For 9 crystals that contain fluorine, the bulk modulus, mean nearest-neighbour distance, Young's modulus and maximum zone-centre phonon frequency without LO shift listed here were obtained from calculations with PET-OMAD-S, carried out in UPET.

| crystal | structure | bulk modulus (GPa) | mean nearest-neighbour distance (Å) | Young's modulus (GPa) | max. phonon at Γ, no LO shift (cm⁻¹) |
|---|---|---|---|---|---|
| MoSnO4F2 | Pmmm | 144 | 1.90 | 178.7 | 926 |
| ZrTeO4F2 | Pmmm | 114 | 1.99 | 153.6 | 708 |
| CaZnSbF | P4/nmm | 51 | 2.54 | 58.8 | 268 |
| BaClF | P4/nmm | 45 | 2.81 | 49.9 | 276 |
| ZrWO4F2 | Pmmm | 146 | 1.92 | 182.4 | 943 |
| SrIF | P4/nmm | 22 | 2.78 | 35.0 | 281 |
| Co2PF | R-3m | 184 | 2.21 | 100.8 | 497 |
| CsCdF3 | cubic perovskite | 62 | 2.42 | 67.8 | 376 |
| CdSnF6 | R-3 | 15 | 2.01 | 33.1 | 585 |

Crystals with a higher bulk modulus tend, on the whole, to have a higher Young's modulus as well. Compare Co2PF and MoSnO4F2: the bulk modulus is higher for Co2PF (184 GPa against 144 GPa), whereas the Young's modulus of Co2PF is lower (100.8 GPa against 178.7 GPa). This does not follow the tendency. The mean bulk modulus is 135 GPa for the 3 crystals that contain oxygen, as against 63 GPa for the rest of the table.